# Maximum zone-centre phonon frequency without LO shift, lattice parameter a and bulk modulus computed for crystals with the rock-salt structure

For 10 crystals with the rock-salt structure, the maximum zone-centre phonon frequency without LO shift, lattice parameter a and bulk modulus were calculated with PBEsol in the unnamed plane-wave code and are given in the table.

| crystal | max. phonon at Γ, no LO shift (cm⁻¹) | a (Å) | bulk modulus (GPa) |
|---|---|---|---|
| WC | 422.3 | 4.3453 | 392 |
| VN | 392.4 | 4.0732 | 346 |
| ScN | 303.5 | 4.4661 | 214 |
| CuO | 371.9 | 4.1750 | 206 |
| ThN | 367.7 | 5.1246 | 193 |
| ZrS | 259.4 | 5.1656 | 149 |
| ThSe | 197.5 | 5.8728 | 113 |
| LaSe | 187.7 | 6.0197 | 78 |
| YSb | 169.5 | 6.1162 | 66 |
| PbS | 70.6 | 5.9018 | 60 |

Among the crystals listed, the maximum zone-centre phonon frequency without LO shift is highest for WC at 422.3 cm⁻¹ and lowest for PbS at 70.6 cm⁻¹. Crystals with a higher maximum zone-centre phonon frequency without LO shift tend to have a higher bulk modulus as well. An exception is CuO: its maximum zone-centre phonon frequency without LO shift is higher than that of ScN (371.9 cm⁻¹ against 303.5 cm⁻¹), yet its bulk modulus is lower (206 GPa against 214 GPa). Crystals that contain nitrogen, 3 in number, have a mean maximum zone-centre phonon frequency without LO shift of 354.5 cm⁻¹. For the others the mean is 239.8 cm⁻¹.